**Minimum direct gaps of crystals of space group P6_3mc**

Quantum ESPRESSO calculations at the LDA level gave the minimum direct gaps of the 7 crystals of space group P6_3mc listed here. Structure relaxation was done separately, with r2SCAN. The column for mean atomic mass is derived from the formula alone.

| crystal | mean atomic mass (u) | minimum direct gap (eV) |
|---|---|---|
| SiGeO4 | 27.5 | 4.27 |
| Si2GeC3 | 27.5 | 3.06 |
| Si2SnC3 | 35.2 | 2.46 |
| CuSeCN | 42.1 | 1.66 |
| ZnS | 48.7 | 1.90 |
| Ga2InN3 | 49.4 | 0.59 |
| Si2PbC3 | 49.9 | 1.12 |

The largest minimum direct gap belongs to SiGeO4, the smallest to Ga2InN3. As a rule, a higher mean atomic mass goes with a smaller minimum direct gap in this table.

One exception: ZnS has a higher mean atomic mass than CuSeCN (48.7 u against 42.1 u), while its minimum direct gap is larger (1.90 eV against 1.66 eV). The 4 crystals that contain silicon have a mean minimum direct gap of 2.73 eV, the others one of 1.38 eV. The minimum direct gap decreases at every step of the series Si2GeC3 3.06 eV, Si2SnC3 2.46 eV, Si2PbC3 1.12 eV, where one element moves down a group.